This table covers 11 single layers that contain selenium. For each one it gives the mean nearest-neighbour distance, effective electron mass and band gap. We calculated these with r2SCAN, using VASP 6.6.1.

```
crystal        mean nearest-neighbour distance (Å)  electron mass (mₑ)  band gap (eV)
Al4TeSe2S                                   2.4306                 0.5           1.98
Mo4TeSeS6                                   2.4373                 0.5           1.60
Mo3Te3SeS2                                  2.5362                 0.6           1.17
ScGeBiSe4                                   2.7639                 0.4           1.28
In3BiTe3Se3                                 2.7786                 0.5           0.44
WMo3Se2S6                                   2.4248                 0.4           1.66
Sc3BiTe3Se3                                 2.7544                 0.9           1.40
W3MoTe2Se6                                  2.5641                 0.4           1.44
ScSb3Te2Se4                                 2.7852                 0.2           1.09
ZrSn2SeS5                                   2.5830                 0.7           1.16
AlGa3In4Se2S6                               2.3783                 0.3           2.38
```

Crystals with a larger band gap mostly have a smaller mean nearest-neighbour distance. This is a trend, not a strict rule. ScGeBiSe4 does not fit the trend when compared with ZrSn2SeS5. It has the larger band gap of the two (1.28 eV and 1.16 eV). However, its mean nearest-neighbour distance is larger (2.7639 Å and 2.5830 Å). The 6 crystals that contain sulfur have a mean band gap of 1.66 eV. For the rest, the mean is 1.13 eV. In the table, the band gap ranges from 0.44 eV for In3BiTe3Se3 to 2.38 eV for AlGa3In4Se2S6. So AlGa3In4Se2S6 has the largest band gap and In3BiTe3Se3 the smallest band gap.